Maximum gap near the Fermi level and maximum atomic spin moment of point defects in crystals that contain nitrogen

The values in this table are calculated maximum gap near the Fermi level and maximum atomic spin moment for 11 point defects in crystals that contain nitrogen, obtained with HSEsol as implemented in VASP 6.6.1. The crystal structures were relaxed beforehand with r2SCAN.

```
crystal     crystal structure                        defect  max. gap near the Fermi level (eV)  max. spin moment of an atom (μB)
Si3N4                  P6_3/m  Si vacancy, cell of 27 atoms                                3.07                              0.76
ScAlN2                    R3m  Sc vacancy, cell of 27 atoms                                1.48                              0.56
Si3Ge2SnN8                 C2    In-doped, cell of 28 atoms                                1.96                              0.42
Si2SnN4                P2_1/m     B-doped, cell of 28 atoms                                2.60                              0.32
Si5SnN8                    Pm                       4.17% O                                2.05                              0.28
BN                          –               6.25% Si, sheet                                2.80                              0.26
GaAl3N4                    Cm    Cd-doped, cell of 32 atoms                                3.03                              0.25
Si3Sn3N8                   Pm    Al-doped, cell of 28 atoms                                1.87                              0.24
Zr3Ge3N8                   C2    Al-doped, cell of 28 atoms                                2.21                              0.20
Cu3N                ReO3 type                      11.1% Si                                0.34                              0.16
AlBN2                    P3m1                        25% Si                                3.34                              0.14
```

The maximum gap near the Fermi level and the maximum atomic spin moment show no clear relation in this table. Of all entries, AlBN2 with 25% Si has the largest maximum gap near the Fermi level (3.34 eV) and Cu3N with 11.1% Si the smallest (0.34 eV).